### Data: mean nearest-neighbour distance, surface energy and band gap of films with (001) faces

6 films with (001) faces, mean nearest-neighbour distance, surface energy and band gap. All values calculated with PW91 in VASP.

| crystal | crystal structure | film | mean nearest-neighbour distance (Å) | surface energy (J/m²) | band gap (eV) |
|---|---|---|---|---|---|
| PbSe(001) | rock salt | 15.3 Å | 2.980 | 0.2 | 0.723 |
| W2Mo(001) | Fmmm | 20.0 Å | 2.719 | 3.1 | 0.000 |
| NbSi2(001) | I4/mmm | 4.1 Å | 2.509 | 1.8 | 0.000 |
| AlNi(001) | P2_13 | 6.9 Å | 2.399 | 1.7 | 0.000 |
| NaF(001) | rock salt | 4.7 Å | 2.341 | 0.3 | 5.503 |
| MgO(001) | rock salt | 10.5 Å | 2.114 | 0.9 | 3.603 |

In most cases, the higher the surface energy, the smaller the band gap. NaF(001) and PbSe(001) depart from this. The surface energy of NaF(001) is higher (0.3 J/m² against 0.2 J/m²), but its band gap is larger (5.503 eV against 0.723 eV).